Minimum direct gaps across crystals of two elements

We run revPBE calculations in SIESTA on 10 crystals of two elements and collect their minimum direct gaps in the table below. We take the crystal structures as relaxed beforehand with PBEsol, and compute everything here on top of them. We don't compute the mean atomic mass. It follows directly from the chemical formula.

```
crystal	structure	mean atomic mass (u)	minimum direct gap (eV)
SiO2	P3_221	20	6.451
SiO2	P4_12_12	20	6.242
Sc2O3	R-3c	28	4.338
ZrO2	P2_1/c	41	3.643
GaP	zinc blende	50	2.244
AlAs	wurtzite	51	1.925
Si5Ge	C2/m	36	0.724
OsSi	P2_13	109	0.583
Co3O4	Fd-3m	34	0.291
Rh3O4	Fd-3m	53	0.227
```

The table shows a clear tendency. Crystals whose mean atomic mass is higher mostly have a minimum direct gap that is smaller. Not every pair follows it. GaP has a mean atomic mass of 50 u and Co3O4 one of 34 u, but the minimum direct gap of GaP is 2.244 eV, which is larger than the 0.291 eV of Co3O4. Among these crystals, 6 contain oxygen. Their minimum direct gap averages 3.532 eV, compared with 1.369 eV for the others. The minimum direct gap runs from 0.227 eV for Rh3O4 up to 6.451 eV for SiO2 (P3_221).